Calculated lattice parameter a and band gap, crystals with the half-Heusler structure

This table holds lattice parameter a and band gap of 6 crystals with the half-Heusler structure. None of it is measured. I calculated everything with PBE+U in VASP 6.6.1.

| crystal | a (Å) | band gap (eV) |
|---|---|---|
| LuNiBi | 6.3671 | 0.00 |
| LuNiSb | 6.2320 | 0.00 |
| NbFeSb | 5.9362 | 0.54 |
| TaFeSb | 5.9229 | 0.88 |
| LuNiP | 5.8213 | 0.18 |
| VFeSb | 5.7903 | 0.95 |

Along VFeSb 0.95 eV, NbFeSb 0.54 eV, TaFeSb 0.88 eV, where only one element changes down its group, the band gap changes direction. The band gap and the lattice parameter a tend to move in opposite directions here. One exception: NbFeSb has a larger band gap than LuNiP, 0.54 eV against 0.18 eV, but its lattice parameter a is larger, 5.9362 Å against 5.8213 Å.